# Band gap and electron affinity of films that contain chlorine: calculated values

The table below lists the band gap and electron affinity of 18 films that contain chlorine, as they were calculated with PBEsol in Quantum ESPRESSO.

```
crystal           crystal structure                    film  band gap (eV)  electron affinity (eV)
CaICl(111)                        –   8 Å, I at the surface           4.22                   2.889
Rb2K3Cl5(010)                  C2/m                   8.0 Å           4.23                   1.250
Mg3H2Cl2F2(100)                   –   7 Å, F at the surface           4.62                   2.024
Cs2TiBr2Cl4(110)               Imm2                  12.0 Å           1.78                   4.372
NaCl(110)                 rock salt                  15.8 Å           4.38                   1.866
CsRbCl2(10-10)                P-3m1                   8.0 Å           4.57                   1.705
KClO3(010)                   P2_1/m                   8.4 Å           5.04                   1.598
PbClF(100)                   P4/nmm                   4.1 Å           3.75                   3.272
Cs2BrCl(11-20)                 R-3m                   7.5 Å           3.78                   1.470
PbCl2(100)                     Pnma                   7.5 Å           2.78                   2.914
CsSrCl3(110)                   Cmcm                  16.5 Å           4.77                   1.916
Na2MnCl4(010)                  Pbam                  17.6 Å           1.86                   3.304
Cd2PCl(11-20)                   R3m                   4.3 Å           2.01                   3.732
Li2HCl(10-10)                  R-3m                   6.7 Å           2.96                   1.812
RbBa2PCl2(11-20)              P-6m2                   4.5 Å           1.16                   1.894
Cd2AsCl(11-20)                 P3m1                   6.6 Å           0.99                   4.325
CsCrCl3(100)                   C2/m                  18.6 Å           0.17                   2.924
InAgCl2(001)                      –  9 Å, Ag at the surface           1.99                   3.997
```

In most cases, a crystal with a larger band gap than another had a smaller electron affinity. An exception was found in PbClF(100) and RbBa2PCl2(11-20). Although the band gap was larger for PbClF(100) (3.75 eV) than for RbBa2PCl2(11-20) (1.16 eV), the electron affinity of PbClF(100) was larger: 3.272 eV against 1.894 eV. The band gap of PbClF(100), 3.75 eV, lay close to that of Cs2BrCl(11-20), 3.78 eV. Their electron affinity, on the other hand, was clearly different: 3.272 eV against 1.470 eV.